## Calculated formation energy and mean nearest-neighbour distance of crystals that contain hydrogen

Every value in the table below is a calculated one: VASP was used with PBE+D3(BJ) to obtain the formation energy and mean nearest-neighbour distance of 14 crystals that contain hydrogen.

| crystal | formation energy (eV/atom) | mean nearest-neighbour distance (Å) |
|---|---|---|
| AlHO2 (Pnma) | -2.38 | 1.3728 |
| AlHO2 (Pmn2_1) | -2.36 | 1.3605 |
| ScH4NF4 (I4/mcm) | -2.13 | 1.5196 |
| GaH4NF4 (I4/mcm) | -1.62 | 1.4632 |
| LuAgH2F2 (R3m) | -1.58 | 2.0486 |
| YAgH4O4 (P2/m) | -1.49 | 1.2532 |
| MgCdH4O4 (C2/m) | -1.43 | 1.2176 |
| Sc2H3Br3 (R32) | -1.12 | 2.2202 |
| NaHS (Pbcm) | -0.78 | 1.8283 |
| CaH2 (fluorite) | -0.61 | 2.3192 |
| NaH2N (P4_2/ncm) | -0.42 | 1.3880 |
| CaYH2N (P-6m2) | -0.39 | 2.2536 |
| CaPbH4 (P-6m2) | -0.05 | 2.3124 |
| AsTe3H (R-3) | 0.25 | 2.3900 |

Of all the crystals in the table, AsTe3H has the highest formation energy, at 0.25 eV/atom, and AlHO2 (Pnma) the lowest formation energy, at -2.38 eV/atom. Crystals with a higher formation energy tend to have a larger mean nearest-neighbour distance as well, although the trend is not strict. One exception is worth pointing out: MgCdH4O4 has a higher formation energy than ScH4NF4 (-1.43 eV/atom against -2.13 eV/atom), but its mean nearest-neighbour distance is smaller, 1.2176 Å compared with 1.5196 Å. Another exception is found with NaH2N and LuAgH2F2. NaH2N has the higher formation energy of the two (-0.42 eV/atom against -1.58 eV/atom), yet its mean nearest-neighbour distance is smaller than that of LuAgH2F2 (1.3880 Å against 2.0486 Å). It should be kept in mind that these calculations cannot show whether each crystal can be made. Some exist only on paper.